For each of 9 crystals of three elements, the Debye temperature, longitudinal speed of sound, Poisson's ratio and bulk modulus were calculated with PBEsol using the unnamed plane-wave code and are given in the table below.

```
crystal	structure	elastic Debye temperature (K)	longitudinal speed of sound (km/s)	Poisson's ratio	bulk modulus (GPa)
GaCuAg	P3m1	240.80	4.08	0.387	113.70
Hf4CN3	I4/mmm	532.92	6.16	0.226	274.63
Hg4SeS3	Cm	157.63	3.15	0.379	56.89
RbMgF3	cubic perovskite	462.36	5.67	0.237	71.78
Ge4TeSe3	R3m	264.97	3.86	0.228	46.40
Ti3TaCu2	P4/mmm	273.39	4.77	0.393	145.21
PdPtTe4	P-3m1	217.48	3.45	0.285	66.36
Hf3TiSe8	P1	238.35	3.51	0.254	53.24
VWSi4	Cmmm	667.19	7.66	0.181	208.69
```

The longitudinal speed of sound and the Debye temperature tend to rise together. Where the longitudinal speed of sound is higher, the Debye temperature is mostly higher. Compare GaCuAg and Ge4TeSe3. The longitudinal speed of sound is 4.08 km/s for GaCuAg and 3.86 km/s for Ge4TeSe3, and the Debye temperature is 240.80 K for GaCuAg and 264.97 K for Ge4TeSe3. The crystal with the higher longitudinal speed of sound thus has the lower Debye temperature, against the tendency. The longitudinal speed of sound ranges from 3.15 km/s for Hg4SeS3 to 7.66 km/s for VWSi4.